### Calculated effective electron mass and band gap for crystals of three elements

Here we look at 15 crystals of three elements. Their effective electron mass and band gap were calculated with PBEsol, using Elk 10.4.9, and are given in the table. The geometries were relaxed first, using PBE, and then kept fixed for these calculations. Unlike the other columns, the mean atomic mass is taken from the formula and not from the calculations.

```json
[
  {"crystal": "GaInP2", "structure": "R3m", "electron mass (mₑ)": 0.06, "mean atomic mass (u)": 61.62, "band gap (eV)": 0.46},
  {"crystal": "ScInN2", "structure": "P4/mmm", "electron mass (mₑ)": 0.09, "mean atomic mass (u)": 46.95, "band gap (eV)": 0.34},
  {"crystal": "Ag3BrCl2", "structure": "P-6m2", "electron mass (mₑ)": 0.22, "mean atomic mass (u)": 79.07, "band gap (eV)": 0.56},
  {"crystal": "B2PN", "structure": "P-4m2", "electron mass (mₑ)": 0.26, "mean atomic mass (u)": 16.65, "band gap (eV)": 0.36},
  {"crystal": "YInN2", "structure": "P4/nmm", "electron mass (mₑ)": 0.27, "mean atomic mass (u)": 57.94, "band gap (eV)": 0.66},
  {"crystal": "Al4AsP3", "structure": "P-4m2", "electron mass (mₑ)": 0.31, "mean atomic mass (u)": 34.47, "band gap (eV)": 1.29},
  {"crystal": "ScInN2", "structure": "P4/nmm", "electron mass (mₑ)": 0.31, "mean atomic mass (u)": 46.95, "band gap (eV)": 0.48},
  {"crystal": "Al3As2P", "structure": "P3m1", "electron mass (mₑ)": 0.32, "mean atomic mass (u)": 43.63, "band gap (eV)": 1.31},
  {"crystal": "LiAuCl2", "structure": "P3m1", "electron mass (mₑ)": 0.34, "mean atomic mass (u)": 68.70, "band gap (eV)": 1.17},
  {"crystal": "Ca2NF", "structure": "P-3m1", "electron mass (mₑ)": 0.35, "mean atomic mass (u)": 28.29, "band gap (eV)": 1.56},
  {"crystal": "NaLiCl2", "structure": "P4/mmm", "electron mass (mₑ)": 0.42, "mean atomic mass (u)": 25.21, "band gap (eV)": 5.24},
  {"crystal": "Li3BrCl2", "structure": "P-6m2", "electron mass (mₑ)": 0.46, "mean atomic mass (u)": 28.60, "band gap (eV)": 4.46},
  {"crystal": "CaHfO3", "structure": "cubic perovskite", "electron mass (mₑ)": 0.47, "mean atomic mass (u)": 53.31, "band gap (eV)": 3.59},
  {"crystal": "TiNiSi", "structure": "half-Heusler", "electron mass (mₑ)": 0.90, "mean atomic mass (u)": 44.88, "band gap (eV)": 0.76},
  {"crystal": "ScH2F", "structure": "P4/mmm", "electron mass (mₑ)": 0.98, "mean atomic mass (u)": 16.49, "band gap (eV)": 2.04}
]
```

Of all the crystals in the table, ScH2F has the largest effective electron mass (0.98 mₑ) and GaInP2 the smallest (0.06 mₑ). Crystals with a larger band gap mostly also have a larger effective electron mass. This does not hold for Ca2NF and TiNiSi, though: the band gap of Ca2NF is larger (1.56 eV compared with 0.76 eV), yet its effective electron mass is smaller than that of TiNiSi (0.35 mₑ compared with 0.90 mₑ). On average, the effective electron mass is 0.18 mₑ for the 4 crystals that contain indium and 0.46 mₑ for the rest.